### Crystals that contain tantalum: computed Debye temperature and elastic constant C12

PBEsol calculations with the unnamed code were performed for 12 crystals that contain tantalum, and the resulting Debye temperature and elastic constant C12 are given in the table.

<table>
<tr><th>crystal</th><th>structure</th><th>elastic Debye temperature (K)</th><th>C12 (GPa)</th></tr>
<tr><td>Ta2IrW</td><td>P4/mmm</td><td>291.6</td><td>257.2</td></tr>
<tr><td>Ta3WMo2</td><td>P4/mmm</td><td>303.6</td><td>176.5</td></tr>
<tr><td>Ta2NbRu3</td><td>P4/mmm</td><td>329.3</td><td>150.8</td></tr>
<tr><td>TaPd8</td><td>I4/mmm</td><td>331.2</td><td>119.8</td></tr>
<tr><td>ZrTaSi2</td><td>P4/mmm</td><td>354.6</td><td>169.9</td></tr>
<tr><td>TaW2Mo</td><td>P4/mmm</td><td>364.1</td><td>222.6</td></tr>
<tr><td>TaIr2Mo5</td><td>P-4m2</td><td>392.1</td><td>177.5</td></tr>
<tr><td>TaSiC2</td><td>P6_3mc</td><td>504.0</td><td>118.8</td></tr>
<tr><td>TaMoCS</td><td>P3m1</td><td>567.9</td><td>151.4</td></tr>
<tr><td>TiTaB2</td><td>P4/mmm</td><td>569.8</td><td>205.4</td></tr>
<tr><td>Ta3MoN4</td><td>P-6m2</td><td>608.2</td><td>199.8</td></tr>
<tr><td>TaVC2</td><td>P4/mmm</td><td>707.7</td><td>244.2</td></tr>
</table>

Within this table, the elastic constant C12 shows no systematic dependence on the Debye temperature.